For 8 films that contain oxygen, the table lists the surface energy and density of states near the Fermi level as computed with PBEsol. I ran all calculations in GPAW.

| crystal | crystal structure | film | surface energy (J/m²) | DOS within 0.2 eV of the Fermi level (states/eV per atom) |
|---|---|---|---|---|
| Ti2O(10-10) | CdI2 type | 10.2 Å | 3.0 | 1.187 |
| Fe2O3(10-11) | R-3c | 5.8 Å | 1.7 | 0.773 |
| Ti3O2(10-11) | R-3c | 6.3 Å | 2.0 | 0.729 |
| OsO2(100) | rutile | 6.7 Å | 2.1 | 0.644 |
| TiO(100) | C2/m | 16.7 Å | 2.3 | 0.543 |
| MgCu2O3(010) | Pmmn | 18.7 Å | 1.4 | 0.473 |
| TaNb3O8(100) | Cmmm | 6.9 Å | 1.0 | 0.366 |
| NbVO4(010) | Pmma | 3.9 Å | 0.5 | 0.287 |

As a rule, though not without exceptions, the crystals with a higher surface energy are also those whose density of states near the Fermi level is higher. An exception: TiO(100) has a higher surface energy than Fe2O3(10-11) (2.3 J/m² against 1.7 J/m²), yet its density of states near the Fermi level of 0.543 states/eV per atom is lower than the 0.773 states/eV per atom of Fe2O3(10-11). I find a mean density of states near the Fermi level of 0.820 states/eV per atom for the 3 crystals that contain titanium, and of 0.509 states/eV per atom for all others.